**Data set on crystals that contain copper: density and Fermi velocity**

The table below lists the density and Fermi velocity of 9 crystals that contain copper, as calculated with PBE in the unnamed plane-wave code.

| crystal | structure | density (g/cm³) | mean Fermi velocity (×10⁵ m/s) |
|---|---|---|---|
| Al2Cu | antifluorite | 4.035 | 11.4 |
| AlCu | NiAs type | 4.826 | 9.5 |
| AlCu | CsCl type | 5.609 | 9.0 |
| NiCu2Sn | F-43m | 9.043 | 8.4 |
| Al2NiCu | Cm | 5.690 | 8.1 |
| AlCoCu2 | R-3m | 7.066 | 3.8 |
| CoCu | CsCl type | 8.896 | 3.0 |
| NiCuIr | Fmm2 | 13.397 | 2.8 |
| NiCuRh | Fmm2 | 9.790 | 2.7 |

Of the crystals listed, Al2Cu has the highest Fermi velocity, 11.4 ×10⁵ m/s, and NiCuRh has the lowest Fermi velocity, 2.7 ×10⁵ m/s. The densities roughly run against the Fermi velocities, with the lower densities found mostly among the crystals of higher Fermi velocity. This does not hold for NiCu2Sn compared with AlCoCu2. With a higher Fermi velocity, 8.4 ×10⁵ m/s versus 3.8 ×10⁵ m/s, NiCu2Sn nonetheless has a higher density, 9.043 g/cm³ versus 7.066 g/cm³. Averaged over the 5 crystals that contain aluminium, the Fermi velocity is 8.4 ×10⁵ m/s. For the remaining crystals the mean is 4.2 ×10⁵ m/s.